Overview of density and volume per atom for crystals that contain lithium

For 10 crystals that contain lithium, the table lists density and volume per atom. These are calculated values, obtained with MACE-MPA-0 in MACE 0.3.16.

| crystal | structure | density (g/cm³) | volume per atom (Å³) |
|---|---|---|---|
| LiAu7O4 | C2/m | 11.569 | 17.341 |
| ThLi2N2 | P-3 | 6.948 | 13.094 |
| CaLi2Ta2O7 | I4/mmm | 5.999 | 12.176 |
| Li2PbO2 | C2/c | 5.577 | 15.069 |
| LiAgCO3 | Pm | 3.766 | 12.848 |
| LiY2Al | Heusler | 3.662 | 24.002 |
| Li5Sn2 | R-3m | 3.576 | 18.053 |
| Ca3Li3CdPb | R-3m | 3.412 | 28.023 |
| Li16TaNbP8O | R3 | 2.498 | 15.972 |
| LiC | Immm | 1.347 | 11.679 |

The density is highest for LiAu7O4, at 11.569 g/cm³, and lowest for LiC, at 1.347 g/cm³. The volume per atom and the density seem to vary quite independently of each other in these crystals. Density is the mean atomic mass divided by the volume per atom. With the mass in u and the volume in Å³, multiplying by 1.6605 gives g/cm³.